The minimum direct gap and effective electron mass given here for 11 crystals of four elements are results of LDA calculations carried out with Quantum ESPRESSO. Prior to these calculations, the structures had been relaxed with r2SCAN.

| crystal | minimum direct gap (eV) | electron mass (mₑ) |
|---|---|---|
| Mg3Cd3Te5Se (P3m1) | 0.5 | 0.10 |
| Sr2H3NO6 (P-62m) | 3.3 | 2.31 |
| ZrHfTiO6 (P3m1) | 2.0 | 1.75 |
| CuSeCN (P6_3mc) | 1.7 | 0.45 |
| Si2Sn2SO7 (Cm) | 0.9 | 0.31 |
| Zr2Si2SO7 (Cm) | 3.1 | 1.73 |
| BaZr2PbO6 (Pmm2) | 3.5 | 0.68 |
| Hf2Si2SO7 (Cm) | 3.6 | 1.53 |
| Ba2HfTiO6 (P4mm) | 2.4 | 0.65 |
| YScIn2N4 (P4mm) | 0.6 | 0.28 |
| NaCNO (R3m) | 4.4 | 0.65 |

Where the effective electron mass is larger, the minimum direct gap is usually larger too. ZrHfTiO6 does not follow this tendency. Compared with NaCNO, it has the larger effective electron mass (1.75 mₑ against 0.65 mₑ), but the smaller minimum direct gap (2.0 eV against 4.4 eV). Sr2H3NO6 has the largest effective electron mass of the table, 2.31 mₑ, and Mg3Cd3Te5Se the smallest, 0.10 mₑ.